The table contains 16 films with (100) faces together with their work function and density of states near the Fermi level, which were calculated with LDA in GPAW. Before these calculations, all structures had been relaxed with PBE.

```
crystal         crystal structure                     film  work function (eV)  DOS within 0.2 eV of the Fermi level (states/eV per atom)
PdIr4(100)                   C2/m                    7.9 Å                5.72                                                       1.32
Nb5V3Cr2(100)                   –   8 Å, Cr at the surface                3.93                                                       1.20
TiGe2(100)                   Fddd                    6.3 Å                4.29                                                       0.91
Pt5Re2Mo3(100)                  –  11 Å, Re at the surface                5.67                                                       0.83
NbW3C4(100)                  Imm2                    7.4 Å                4.68                                                       0.58
WMoSi4(100)                     –   8 Å, Si at the surface                4.62                                                       0.57
GaNi2As(100)               Pmn2_1                    6.9 Å                4.93                                                       0.54
Pt2Ge3Pb(100)                   –  12 Å, Pb at the surface                4.45                                                       0.53
ZrCuSiAs(100)              P4/nmm                    7.3 Å                4.78                                                       0.51
TiTaSi4(100)                 Amm2                    7.1 Å                4.86                                                       0.48
Ga5Mo2(100)                P4/mbm                    4.6 Å                4.55                                                       0.47
ZrCoH3(100)                  Cmcm                    3.5 Å                3.97                                                       0.46
InBi(100)                  P4/nmm                   14.9 Å                4.34                                                       0.45
SnSb(100)                       –   9 Å, Sn at the surface                4.48                                                       0.44
PdPtSiGe(100)              Pmn2_1                    7.2 Å                4.93                                                       0.40
Si3GeC2(100)                I-4m2                    9.8 Å                4.73                                                       0.14
```

The work function ranged from 3.93 eV for Nb5V3Cr2(100) to 5.72 eV for PdIr4(100). The density of states near the Fermi level and the work function did not appear to be related in any clear way.